The table lists 9 crystals of space group P4/mmm with their net spin moment per atom and density of states near the Fermi level. All values were calculated with PBEsol in FLEUR MaX-R8.1. Before these calculations, the structures had been relaxed with r2SCAN.

```
crystal	net moment per atom (μB)	DOS within 0.2 eV of the Fermi level (states/eV per atom)
MnPt	2.20	0.417
MnFe2PdPt2	1.80	0.699
NbCo2Ni	0.19	0.648
Ba2TaFeO6	0.41	0.241
NbCo2Pt	0.19	0.514
FeNi	1.63	0.646
HfNbV2N4	0.25	0.729
MnFePt6	1.09	0.814
Al4CoPtRh2	0.06	0.484
```

At the top of the range in density of states near the Fermi level is MnFePt6, with 0.814 states/eV per atom. At the bottom is Ba2TaFeO6, with 0.241 states/eV per atom. In this table, the density of states near the Fermi level and the net spin moment per atom show no clear relation. The density of states near the Fermi level of NbCo2Ni is 0.648 states/eV per atom, close to the 0.646 states/eV per atom of FeNi. The net spin moment per atom, however, is 0.19 μB for NbCo2Ni and 1.63 μB for FeNi.

Calculations of this kind do not tell us whether each crystal can be made. Some of them exist only on paper.